For 9 elemental crystals we compute the density of states near the Fermi level, longitudinal speed of sound and transverse speed of sound with rSCAN, using VASP 6.6.1, and collect the results in the table below.

```
crystal       DOS within 0.2 eV of the Fermi level (states/eV per atom)  longitudinal speed of sound (km/s)  transverse speed of sound (km/s)
Ru (fcc)                                                           1.05                                6.91                               3.9
Rh (fcc)                                                           1.26                                6.34                               3.6
Mo (bcc)                                                           0.57                                6.55                               3.5
Ir (fcc)                                                           0.89                                5.56                               3.2
W (bcc)                                                            0.40                                5.26                               2.8
Sn (diamond)                                                       0.03                                3.69                               2.1
Pd (fcc)                                                           2.08                                4.55                               1.9
Ag (fcc)                                                           0.26                                3.76                               1.7
Au (fcc)                                                           0.27                                3.14                               1.1
```

On the whole, the longitudinal speed of sound grows with the transverse speed of sound, although the trend admits exceptions. One exception concerns Rh and Mo: Rh has the higher transverse speed of sound, 3.6 km/s compared with 3.5 km/s, but its longitudinal speed of sound, 6.34 km/s, is lower than the 6.55 km/s of Mo. Among these crystals, Ru has the highest longitudinal speed of sound, 6.91 km/s, and Au the lowest, 3.14 km/s.